The table lists 7 vanadium-doped crystals that contain oxygen. For each, the substitution energy and gap between filled and empty levels come from PBE calculations run in CP2K.

```
crystal,crystal structure,defect,substitution energy (eV),gap between filled and empty levels (eV)
HfSi2SnO8,I-4m2,"V-doped, cell of 48 atoms",-1.85,0.984
Ba4Ti2PtO10,Cmce,"V-doped, cell of 34 atoms",2.14,0.400
TaSbO5,Pm,"V-doped, cell of 28 atoms",-4.92,1.056
HfGeO4,I4_1/a,"V-doped, cell of 24 atoms",5.34,0.629
ZrO2,P4_2/nmc,"V-doped, cell of 24 atoms",3.91,0.145
W3MoO12,P4,"V-doped, cell of 32 atoms",2.19,0.000
Li2Si2O5,Ccc2,"V-doped, cell of 36 atoms",1.60,0.725
```

The gap between filled and empty levels is largest for V-doped TaSbO5 (1.056 eV) and smallest for V-doped W3MoO12 (0.000 eV). The gap between filled and empty levels and the substitution energy mostly run opposite: where the gap between filled and empty levels is larger, the substitution energy tends to be lower. An exception is V-doped HfGeO4: its gap between filled and empty levels is larger than that of V-doped W3MoO12 (0.629 eV against 0.000 eV), yet its substitution energy is higher (5.34 eV against 2.19 eV).

Each defect is neutral, and its energy is taken relative to the pure elements with which atoms are exchanged.